## Fermi velocity, lattice parameter a and density of crystals of space group I4/mmm

For 8 crystals of space group I4/mmm, we calculated the Fermi velocity, lattice parameter a and density with optB88-vdW, using VASP 6.6.1. The results are collected in the table below. No calculation was needed for the mean atomic mass, which is given by the formula.

| crystal | mean Fermi velocity (×10⁵ m/s) | a (Å) | density (g/cm³) | mean atomic mass (u) |
|---|---|---|---|---|
| Hf2Ag | 4.642 | 3.2066 | 12.57 | 154.95 |
| AlNi2 | 3.910 | 2.8381 | 6.90 | 48.12 |
| W2Mo | 7.189 | 3.1707 | 16.08 | 154.54 |
| Cr2Al | 2.759 | 2.9393 | 5.81 | 43.66 |
| Ni | 3.178 | 2.9423 | 8.92 | 58.69 |
| Ti2Ag | 3.050 | 2.9091 | 6.59 | 67.87 |
| PdBi2 | 8.425 | 3.4262 | 11.46 | 174.79 |
| AgPt2 | 3.233 | 2.7848 | 16.93 | 166.01 |

As a rule, the mean atomic mass tends to be higher where the Fermi velocity is higher. An example that does not fit is AlNi2, whose Fermi velocity (3.910 ×10⁵ m/s) is higher than that of Ti2Ag (3.050 ×10⁵ m/s), although its mean atomic mass (48.12 u) is lower than that of Ti2Ag (67.87 u).

Likewise, W2Mo has a higher Fermi velocity than AgPt2, at 7.189 ×10⁵ m/s compared with 3.233 ×10⁵ m/s, and still its mean atomic mass is lower, with 154.54 u for W2Mo against 166.01 u for AgPt2. Of all entries, PdBi2 has the highest Fermi velocity (8.425 ×10⁵ m/s), while Cr2Al has the lowest (2.759 ×10⁵ m/s).